Band gaps of crystals that contain aluminium

Here are calculated values for 6 crystals that contain aluminium, covering band gaps, obtained with PBE+D3(BJ) using GPAW 26.7.0. The mean atomic mass in the table is not a calculated result but follows directly from the formula.

| crystal | mean atomic mass (u) | band gap (eV) |
|---|---|---|
| Al2GaN3 (I-4m2) | 28 | 3.092 |
| Al2Ga2In4Se5S3 (Pm) | 71 | 0.913 |
| AlAgO2 (P4/mmm) | 42 | 0.000 |
| AlAgNF (P3m1) | 42 | 0.000 |
| AlGaIn2Se6 (Cm) | 80 | 0.927 |
| Al8Se5S3 (Cm) | 44 | 1.207 |

The band gap does not follow the mean atomic mass in any clear way in this set. The mean band gap is 1.644 eV over the 3 crystals that contain gallium and 0.402 eV over the others.